Results for crystals that contain oxygen: volume per atom and minimum direct gap

For 11 crystals that contain oxygen, the volume per atom and minimum direct gap were computed at the PBEsol level with GPAW. The table gives the results.

```json
[
  {"crystal": "WMoO6 (P4/n)", "volume per atom (Å³)": 13.43, "minimum direct gap (eV)": 0.813},
  {"crystal": "BaSc2SnO6 (R32)", "volume per atom (Å³)": 13.26, "minimum direct gap (eV)": 1.322},
  {"crystal": "MgHfTiPbO6 (F-43m)", "volume per atom (Å³)": 12.60, "minimum direct gap (eV)": 1.794},
  {"crystal": "RbNaTa2O6 (P4/mmm)", "volume per atom (Å³)": 12.70, "minimum direct gap (eV)": 2.277},
  {"crystal": "Ba3PbO4 (Amm2)", "volume per atom (Å³)": 20.29, "minimum direct gap (eV)": 2.341},
  {"crystal": "GeSiO3 (cubic perovskite)", "volume per atom (Å³)": 9.20, "minimum direct gap (eV)": 2.381},
  {"crystal": "TiGeO4 (I-4m2)", "volume per atom (Å³)": 11.11, "minimum direct gap (eV)": 2.645},
  {"crystal": "Al3BiO6 (R3)", "volume per atom (Å³)": 10.07, "minimum direct gap (eV)": 2.720},
  {"crystal": "Mg2ZrTiO6 (Pmm2)", "volume per atom (Å³)": 13.13, "minimum direct gap (eV)": 3.043},
  {"crystal": "SrZrHfPbO6 (F-43m)", "volume per atom (Å³)": 14.03, "minimum direct gap (eV)": 3.100},
  {"crystal": "CdSO4 (Pmn2_1)", "volume per atom (Å³)": 12.24, "minimum direct gap (eV)": 3.524}
]
```

At the top of the minimum direct gap range stands CdSO4 with 3.524 eV. At the bottom stands WMoO6 with 0.813 eV. In these data, the minimum direct gap does not follow the volume per atom in any clear way. BaSc2SnO6 and Mg2ZrTiO6 have nearly the same volume per atom, 13.26 Å³ and 13.13 Å³, but clearly different minimum direct gaps, 1.322 eV and 3.043 eV.